For each of 15 crystals of space group P2_1/c that contain oxygen, the band gap, density and mean nearest-neighbour distance were calculated with r2SCAN, using the unnamed code, and are entered in the table.

| crystal | band gap (eV) | density (g/cm³) | mean nearest-neighbour distance (Å) |
|---|---|---|---|
| HfTiO4 | 2.55 | 7.02 | 1.97 |
| TiGeO4 | 1.95 | 5.18 | 1.90 |
| SrMgO4 | 3.31 | 4.07 | 1.74 |
| CaMgO4 | 4.16 | 3.21 | 1.72 |
| SnO2 | 1.11 | 6.01 | 1.98 |
| Sb2O5 | 1.04 | 6.71 | 1.94 |
| Ag2SO3 | 2.53 | 5.59 | 1.79 |
| ZrSnO4 | 3.33 | 6.06 | 2.07 |
| ScAl2InO6 | 2.78 | 4.72 | 1.83 |
| ZrGeO4 | 3.20 | 5.74 | 1.92 |
| ZrTiO4 | 2.55 | 4.85 | 1.97 |
| LiTaO3 | 4.52 | 6.51 | 1.91 |
| ZrSiO4 | 3.11 | 5.05 | 1.82 |
| GeO2 | 3.94 | 4.12 | 1.74 |
| LiBiO3 | 1.01 | 6.49 | 2.01 |

Most crystals with a higher density have a larger mean nearest-neighbour distance too, but the trend is not strict. Compare HfTiO4 with ZrSnO4: HfTiO4 has the higher density (7.02 g/cm³ against 6.06 g/cm³) but the smaller mean nearest-neighbour distance (1.97 Å against 2.07 Å). A further case: density is 6.51 g/cm³ for LiTaO3 and 4.85 g/cm³ for ZrTiO4, so LiTaO3 has the higher density. Even so, the mean nearest-neighbour distance of LiTaO3 (1.91 Å) is smaller than that of ZrTiO4 (1.97 Å). Of all entries, ZrSnO4 shows the largest mean nearest-neighbour distance (2.07 Å) and CaMgO4 the smallest (1.72 Å).